Computed mean nearest-neighbour distance and density of crystals with the cubic Laves structure

The table holds calculated mean nearest-neighbour distance and density. It covers 11 crystals with the cubic Laves structure. The method is EAM, and the program is LAMMPS 22 Jul 2025. The mean atomic mass is derived from the formula, not from the calculations.

```
crystal  mean nearest-neighbour distance (Å)  density (g/cm³)  mean atomic mass (u)
Au2Pb                                  2.980           15.773                200.38
Cu2Pt                                  2.486           14.569                107.39
ZrW2                                   2.853           13.721                152.97
Cu2Au                                  2.572           13.222                108.02
TaCo2                                  2.537           12.699                 99.61
TaFe2                                  2.538           12.430                 97.55
MgAu2                                  2.864           12.360                139.41
ZrMo2                                  2.831            8.664                 94.37
ZrNi2                                  2.562            8.611                 69.54
Fe2Ni                                  2.402            8.534                 56.79
FeNi2                                  2.427            8.411                 57.74
```

The mean atomic masses mostly follow the mean nearest-neighbour distances. A crystal with a larger mean nearest-neighbour distance usually has a higher mean atomic mass. ZrMo2 and Cu2Pt run against this tendency. The mean nearest-neighbour distance of ZrMo2 is larger, at 2.831 Å against 2.486 Å. Yet its mean atomic mass is lower, at 94.37 u against 107.39 u. Compare ZrW2 with ZrMo2. Their mean nearest-neighbour distances nearly match, at 2.853 Å and 2.831 Å. Their mean atomic masses do not, at 152.97 u and 94.37 u.